For 15 crystals with the zinc-blende structure, GPAW 26.7.0 calculations at the r2SCAN level give the elastic constant C44, maximum zone-centre phonon frequency without LO shift, lattice parameter a and elastic constant C12 shown below.

```
crystal,C44 (GPa),"max. phonon at Γ, no LO shift (cm⁻¹)",a (Å),C12 (GPa)
HgTe,20,101.5,6.57,35.2
CdTe,20,136.9,6.54,35.2
CdSe,23,164.0,6.13,46.6
InGe,1,169.5,6.13,48.7
MgS,32,336.6,5.66,52.5
ZnSe,42,204.9,5.65,52.9
HgS,22,161.2,5.95,53.1
CuCl,13,163.1,5.38,54.2
InP,46,296.2,5.90,54.2
AlAs,58,357.9,5.68,56.1
GaGe,2,196.5,5.72,60.4
GaP,71,367.9,5.48,64.1
ZnS,51,276.1,5.38,64.8
MgO,86,508.1,4.57,110.5
ZnO,69,394.4,4.55,140.0
```

By and large, the crystals with the larger lattice parameter a are those with the lower elastic constant C12. Compare InP with MgS. With 5.90 Å, InP has the larger lattice parameter a (against 5.66 Å), yet its elastic constant C12 of 54.2 GPa is higher than the 52.5 GPa of MgS. Mean lattice parameter a: 5.19 Å for the 3 crystals that contain zinc, 5.81 Å for the rest. Of all entries, HgTe has the largest lattice parameter a (6.57 Å) and ZnO the smallest (4.55 Å). Lattice parameter a rises at each step down the group: ZnO 4.55 Å, ZnS 5.38 Å, ZnSe 5.65 Å.